# Effective electron mass, minimum direct gap and effective hole mass for a set of crystals of four elements

The following 12 crystals of four elements are listed with their effective electron mass, minimum direct gap and effective hole mass, as calculated with PBE+D4 in the program CP2K. The crystal structures had been relaxed with PBEsol before these calculations.

| crystal | structure | electron mass (mₑ) | minimum direct gap (eV) | hole mass (mₑ) |
|---|---|---|---|---|
| Cs2BrClO6 | Cm | 1.03 | 4.0 | 2.81 |
| RbNaLi2O2 | Pmn2_1 | 0.46 | 1.7 | 1.88 |
| Mg3Zn4CdO8 | Pm | 0.20 | 0.9 | 0.68 |
| Zn4TeSe2S | Pm | 0.11 | 0.8 | 0.24 |
| Al2Cu2SeS3 | C2 | 0.19 | 1.5 | 0.56 |
| AlGa3As3P | R3m | 0.07 | 1.0 | 0.14 |
| MgCd4Se4S | Imm2 | 0.10 | 0.9 | 0.26 |
| Na3As2PBr2 | Fmm2 | 1.27 | 0.9 | 0.62 |
| MgCd4Te2Se3 | R3m | 0.07 | 0.4 | 0.21 |
| LaLuAl2O6 | I-42m | 0.66 | 3.8 | 1.05 |
| Mg3Zn5SeS7 | P3m1 | 0.19 | 1.7 | 0.45 |
| KNaH2O2 | Pm | 0.50 | 2.9 | 1.67 |

On the whole, the minimum direct gap and the effective hole mass rise together: where the minimum direct gap is larger, the effective hole mass is mostly larger too. One counterexample is Mg3Zn5SeS7, whose minimum direct gap of 1.7 eV is larger than that of Mg3Zn4CdO8 (0.9 eV), although its effective hole mass, 0.45 mₑ, is smaller than the 0.68 mₑ of Mg3Zn4CdO8.